Computed net spin moment per atom, mean nearest-neighbour distance, formation energy and density of selected crystals that contain niobium

Listed here are the net spin moment per atom, mean nearest-neighbour distance, formation energy and density of 14 crystals that contain niobium, as obtained from PBEsol calculations run in the unnamed plane-wave code.

| crystal | net moment per atom (μB) | mean nearest-neighbour distance (Å) | formation energy (eV/atom) | density (g/cm³) |
|---|---|---|---|---|
| LiNbCoO4 (P4_322) | 0.429 | 1.91 | -1.981 | 4.950 |
| NbMnB4 (Pmmm) | 0.000 | 1.92 | -0.502 | 6.321 |
| TiNbCr2O8 (Cmmm) | 0.417 | 1.93 | -2.460 | 5.044 |
| Hf2NbVO8 (I-4) | 0.167 | 1.94 | -2.987 | 8.216 |
| NbVIr2O8 (Immm) | 0.068 | 1.96 | -1.706 | 8.528 |
| Nb2Cr3Mo3N8 (Pm) | 0.401 | 2.06 | -0.638 | 8.074 |
| Ba2NbFeO6 (P4/mmm) | 0.386 | 2.13 | -2.594 | 6.623 |
| KEuHfNbO6 (P4/nmm) | 0.684 | 2.16 | -2.974 | 7.002 |
| KEuHfNbO6 (P4_2/mmc) | 0.695 | 2.16 | -2.981 | 7.009 |
| Nb2VC (P6_3/mmc) | 0.356 | 2.33 | -0.166 | 7.427 |
| TiNb2Co7Mo3 (R3m) | 0.058 | 2.46 | -0.171 | 9.466 |
| Ti2NbCo4Ag (P2/m) | 0.169 | 2.46 | -0.198 | 8.505 |
| NbCo2Cu (P3m1) | 0.752 | 2.48 | 0.228 | 9.037 |
| TaNb5Fe7 (R3m) | 0.560 | 2.53 | -0.182 | 9.815 |

There is a tendency for the density to be higher when the mean nearest-neighbour distance is larger. The tendency does not hold for KEuHfNbO6 (P4/nmm) and Hf2NbVO8. With 2.16 Å against 1.94 Å, KEuHfNbO6 (P4/nmm) has the larger mean nearest-neighbour distance, but with 7.002 g/cm³ against 8.216 g/cm³, its density is lower. We also find the tendency broken for Nb2VC relative to NbVIr2O8. Even though the mean nearest-neighbour distance of Nb2VC is larger (2.33 Å, against 1.96 Å for NbVIr2O8), the computed density of Nb2VC, 7.427 g/cm³, is lower than the 8.528 g/cm³ obtained for NbVIr2O8. Compare TiNbCr2O8 and Hf2NbVO8. Their mean nearest-neighbour distance is close (1.93 Å against 1.94 Å), their density is not (5.044 g/cm³ against 8.216 g/cm³). No crystal in the table exceeds the mean nearest-neighbour distance of TaNb5Fe7, which is 2.53 Å, and none falls below that of LiNbCoO4, which is 1.91 Å.